**Table of outward shift of the neighbours and defect formation energy: point defects in crystals that contain oxygen**

Using MACE at the MACE-MPA-0 level, I obtained the outward shift of the neighbours and defect formation energy of 14 point defects in crystals that contain oxygen, as listed below.

| crystal | crystal structure | defect | mean outward shift of neighbours (Å) | defect formation energy (eV) |
|---|---|---|---|---|
| MgTiAl2O6 | P-3m1 | O vacancy (next to 1 Al), cell of 39 atoms | −0.5 | 5.68 |
| SiO2 | C222_1 | O vacancy (site 3 of 3), cell of 35 atoms | −0.3 | 5.69 |
| Zr2SiGeO8 | P-4m2 | Ge-on-Zr antisite, cell of 24 atoms | −0.2 | 5.36 |
| AlGa2InO6 | Cm | Al-on-Ga antisite (4-fold site), cell of 30 atoms | −0.1 | −2.50 |
| AlGaO3 | Cm | Al-on-Ga antisite (6-fold site), cell of 30 atoms | −0.1 | −2.96 |
| RbKSn2O3 | R-3m | K-on-Rb antisite, +1% biaxial strain in the (0001) plane, cell of 28 atoms | 0.0 | −0.12 |
| SiGe2SnO8 | P2 | O vacancy (next to 2 Ge and 1 Sn), cell of 23 atoms | 0.0 | 4.34 |
| Li5TaO5 | C2/m | Ta-on-Li antisite (site 2 of 3), cell of 33 atoms | 0.0 | 4.27 |
| GeSnO4 | Pmn2_1 | O vacancy (next to 2 Ge and 1 Sn), cell of 23 atoms | 0.0 | 4.29 |
| AlGa3O6 | R3 | Ga-on-Al antisite, cell of 40 atoms | 0.1 | 3.02 |
| MgGa2O4 | spinel | Mg vacancy, cell of 27 atoms | 0.1 | 8.45 |
| In5CuO8 | F-43m | In vacancy (4-fold site), cell of 27 atoms | 0.1 | 3.94 |
| LiIO3 | P6_3 | Li vacancy, cell of 29 atoms | 0.1 | 4.21 |
| Al2O3 | R-3 | Al vacancy (site 3 of 3), cell of 39 atoms | 0.1 | 3.28 |

In this table the Mg vacancy in MgGa2O4 has the highest defect formation energy, 8.45 eV, and the Al-on-Ga antisite in AlGaO3 the lowest, −2.96 eV. No clear tendency links the defect formation energy to the outward shift of the neighbours among these crystals. The mean defect formation energy is 1.30 eV among the 5 crystals that contain aluminium and 4.49 eV among the others.